**The gap between filled and empty levels and defect formation energy of point defects in crystals that contain germanium from calculation**

Calculations with ABINIT at the PBE level supply the gap between filled and empty levels and defect formation energy of the 14 point defects in crystals that contain germanium assembled in the table.

```
crystal,crystal structure,defect,gap between filled and empty levels (eV),defect formation energy (eV)
ZnGeN2,R-3m,"Ge-on-Zn antisite, cell of 28 atoms",0.4,1.2
Si3Ge2SnN8,Pm,"Sn-on-Si antisite (site 3 of 3), cell of 28 atoms",2.2,3.2
In2SiGeO7,Cm,"H interstitial, cell of 34 atoms",0.0,0.6
Si5GeN8,I-4,"Ge-on-Si antisite (site 1 of 2), cell of 28 atoms",3.5,2.5
Si3Ge,R-3m,"Si vacancy (next to 4 Si), cell of 31 atoms",0.0,3.1
Si3GeO8,Cmmm,"O vacancy (site 3 of 3), cell of 23 atoms",2.5,6.1
SiGe2SnO8,Cmm2,"O vacancy (next to 2 Ge and 1 Sn), cell of 23 atoms",1.5,3.9
SiGeSnN4,Pm,"Sn vacancy (site 1 of 2), cell of 27 atoms",0.0,7.4
SiGe3,P3m1,"Ge vacancy (site 5 of 6), cell of 31 atoms",0.0,2.2
Ge2SnN4,Pm,"Ge-on-Sn antisite (site 2 of 2), cell of 28 atoms",0.9,-1.4
SiGeN2O,Cm,"O vacancy (next to 2 Ge), cell of 29 atoms",2.9,3.0
Si7Ge3,Cm,"Si interstitial, cell of 31 atoms",0.0,3.7
Ga4GeO8,C2/m,"Ge-on-Ga antisite (4-fold site), cell of 26 atoms",0.0,2.0
GeSnO4,I4_1md,"O vacancy (next to 1 Ge and 2 Sn), cell of 35 atoms",1.1,3.6
```

Within this table, the defect formation energy and the gap between filled and empty levels show no clear relation to each other. The defects are neutral, and their energies refer to atoms exchanged with the pure elements.